Below are the minimum direct gaps of 6 crystals of three elements, obtained from SOGGA11-X calculations in VASP. The calculations rest on structures relaxed earlier with HSE06. The column of mean atomic mass is fixed by the composition and does not depend on the calculations.

```
crystal         structure  mean atomic mass (u)  minimum direct gap (eV)
SrTiO3   cubic perovskite                 36.70                    5.875
ZnGeO3                R-3                 37.20                    6.776
CuBSe2              I-42d                 58.07                    4.343
SrZrO3               R-3c                 45.37                    7.633
SrHfO3               R-3c                 62.82                    7.966
SrSnO3               R-3c                 50.87                    5.719
```

The smallest minimum direct gap, 4.343 eV, belongs to CuBSe2, and the largest, 7.966 eV, to SrHfO3. The mean atomic mass and the minimum direct gap show no clear relation in this table.